Sheets that contain tellurium: calculated ionisation energy and band gap

Here we present ionisation energy and band gap for 10 sheets that contain tellurium, all calculated with HSE06@PBE in GPAW. The geometries used here come from earlier relaxations with PBEsol.

```
crystal        ionisation energy (eV)  band gap (eV)
ZrTe2                           5.714           0.92
Bi2Sb2TeSe5                     5.813           1.09
Bi4Sb4Te4Se7S                   5.845           1.42
MoTe4Br                         5.347           1.50
PbTe                            4.599           1.52
Bi2Te2S                         5.777           1.53
In2Te5                          5.307           1.68
SrBi2Te4                        5.876           1.75
GaIn5Te4Se2                     5.848           2.23
GaIn2Te3                        5.705           2.25
```

Among these crystals, GaIn2Te3 has the largest band gap (2.25 eV) and ZrTe2 the smallest (0.92 eV). Across these crystals, the band gap gives little guide to the ionisation energy. The 3 crystals that contain indium have a mean band gap of 2.05 eV, compared with 1.39 eV for the rest.